**Calculated minimum direct gaps for crystals that contain barium**

The rows hold 7 crystals that contain barium. Their minimum direct gaps are calculated values, obtained with PBEsol in FLEUR. Before these calculations, each structure was relaxed with r2SCAN. The mean atomic mass was not computed. It is read off the chemical formula.

| crystal | minimum direct gap (eV) | mean atomic mass (u) |
|---|---|---|
| BaTiO3 (Amm2) | 2.660 | 46.64 |
| BaPbO3 (Imma) | 0.227 | 78.51 |
| Ba2SeS (R-3m) | 2.145 | 96.42 |
| Ba2CdO3 (Pnma) | 2.015 | 72.51 |
| BaSrZrSnO6 (F-43m) | 4.232 | 53.09 |
| Ba2HfTiO6 (Fm-3m) | 2.423 | 59.70 |
| BaCaHf2O6 (P4/mmm) | 3.671 | 63.04 |

Where the minimum direct gap is larger, the mean atomic mass is mostly lower. Exceptions exist. Take Ba2SeS: its minimum direct gap, 2.145 eV, is larger than that of BaPbO3, 0.227 eV. Yet its mean atomic mass, 96.42 u, is higher than that of BaPbO3, 78.51 u. No crystal in the table exceeds BaSrZrSnO6 in minimum direct gap, at 4.232 eV. None falls below BaPbO3, at 0.227 eV.